The following table contains calculated band gaps for 6 crystals that contain tellurium. The calculations were done with PBEsol+D3 in GPAW. I took the geometries from a prior relaxation with HSE06+D3. I derived the mean atomic mass from the chemical formula, not from the calculations.

| crystal | mean atomic mass (u) | band gap (eV) |
|---|---|---|
| TeH4CN2 (Pnma) | 21 | 2.693 |
| Mg2Al2Te2S3 (P-3m1) | 50 | 2.345 |
| Mg2Ga2Te2S3 (P-3m1) | 60 | 1.414 |
| Mg2In2Te2S3 (P-3m1) | 70 | 1.305 |
| Te2C (Pbcn) | 89 | 1.183 |
| Te2C (Pnma) | 89 | 1.165 |

Looking at the mean atomic masses and band gaps together, a higher mean atomic mass is mostly accompanied by a smaller band gap. Replacing one element by the elements below it in the same group lowers the band gap at every step, as the series Mg2Al2Te2S3 2.345 eV, Mg2Ga2Te2S3 1.414 eV, Mg2In2Te2S3 1.305 eV shows.

With PBEsol+D3, calculated band gaps usually come out smaller than experiment.